### Substitution energy and distance to the site's neighbours of point defects in crystals that contain oxygen

The table lists the substitution energy and distance to the site's neighbours of 13 point defects in crystals that contain oxygen. All values were calculated with PET-OMat-S+D3(BJ) in UPET.

```
crystal     crystal structure                                                             defect  substitution energy (eV)  mean distance to neighbours (Å)
TaNO                   P2_1/c                                         Ge-doped, cell of 24 atoms                     7.128                            2.310
Sc2Si2O7                 C2/m                                         Ga-doped, cell of 33 atoms                     5.054                            1.819
GaInO3                     Cm                                         Hg-doped, cell of 30 atoms                     4.931                            2.227
Zn2GeSnO6                  R3                                         Au-doped, cell of 40 atoms                     4.861                            2.152
Ba3HfTi2O9               Pmm2                                          K-doped, cell of 30 atoms                     3.793                            2.917
SnSiO4                   Cmmm                                         Bi-doped, cell of 24 atoms                     3.382                            2.183
In2O3                    R-3c                                         Zn-doped, cell of 30 atoms                     2.153                            2.175
Zr2SiGeO8                 I-4                                         Ta-doped, cell of 48 atoms                     2.052                            2.133
Ba3Nb2O8                 R-3m                                         Hf-doped, cell of 26 atoms                     0.631                            1.941
ZrTiO4                  I-4m2  Ta-doped, −1% biaxial strain in the (001) plane, cell of 30 atoms                     0.548                            1.992
ScZnAlO4                  R3m                                         Ga-doped, cell of 28 atoms                     0.450                            1.903
BaSrTi2O6                  Cm                                         Ca-doped, cell of 40 atoms                     0.061                            2.806
BaSnO3       cubic perovskite                                         La-doped, cell of 40 atoms                    -1.429                            2.825
```

There is no clear trend between distance to the site's neighbours and substitution energy in this set of crystals. We split the table into two groups. The 4 crystals that contain barium have a mean distance to the site's neighbours of 2.622 Å. The others average 2.099 Å.

The defect energies are for neutral defects. Atoms are exchanged with the pure elements.